**Crystals of space group P-4m2 that contain lead compared by mean nearest-neighbour distance and density**

This entry covers 9 crystals of space group P-4m2 that contain lead. Their mean nearest-neighbour distance and density were calculated with PBEsol, using VASP.

```
crystal      mean nearest-neighbour distance (Å)  density (g/cm³)
MnAl2RePb2                                2.6650             10.4
Nb2Co2SnPb                                2.5634             10.0
Ca2Sn3Pb3                                 3.3651              8.0
LiCuPbN2                                  2.1818              7.9
HgPbTe2                                   2.9100              6.8
Ba2Mg4Pb3Sb                               3.0568              6.3
CdPbSe2                                   2.7274              6.0
Ba2Mg4PbSb3                               3.0309              5.3
Si3Pb                                     2.4523              5.0
```

The density ranges from 5.0 g/cm³ for Si3Pb to 10.4 g/cm³ for MnAl2RePb2. No clear link between mean nearest-neighbour distance and density appears here.